Substitution energy and change in volume per atom of point defects in crystals that contain mercury from calculation

All values of substitution energy and change in volume per atom in the table refer to 14 point defects in crystals that contain mercury and were computed with the unnamed code at the PBEsol level.

| crystal | crystal structure | defect | substitution energy (eV) | change in volume (%) |
|---|---|---|---|---|
| MnHg2S3 | I-4m2 | Tl-doped, cell of 24 atoms | 0.356 | 1.5 |
| AlAgHg2S4 | I-42m | Cd-doped, cell of 40 atoms | -0.214 | 1.3 |
| Na4HgP2 | R-3m | Si-doped, cell of 28 atoms | 1.936 | 1.2 |
| HgS | zinc blende | As-doped, cell of 54 atoms | 1.368 | 0.4 |
| CdHg2Se2S | Cmc2_1 | As-doped, cell of 36 atoms | 1.634 | 0.4 |
| CdHgTeS | R3m | Bi-doped, cell of 28 atoms | 1.605 | 0.3 |
| Mg2Zn2HgSe5 | I-4m2 | As-doped, cell of 50 atoms | 2.922 | 0.1 |
| Zn4Hg2Te3Se3 | P3m1 | Bi-doped, cell of 36 atoms | 1.444 | 0.0 |
| Zn5HgSeS5 | P3m1 | P-doped, cell of 48 atoms | 2.224 | 0.0 |
| ZnHgS2 | P3m1 | P-doped, cell of 36 atoms | 1.459 | -0.1 |
| HgSe | R3m | As-doped, −1.2% biaxial strain in the (111) plane, cell of 32 atoms | 1.020 | -0.2 |
| InHg | R-3m | Zn-doped, +2.4% biaxial strain in the (0001) plane, cell of 32 atoms | 0.394 | -0.6 |
| CdHg4Te5 | I-4m2 | Ag-doped, cell of 30 atoms | 0.556 | -1.1 |
| Cd3Hg3Te5S | Cm | Cu-doped, cell of 36 atoms | 0.541 | -2.3 |

Within this table, the change in volume per atom and the substitution energy show no clear relation to each other.

The defects considered here are neutral, with energies given for atoms exchanged with the pure elements.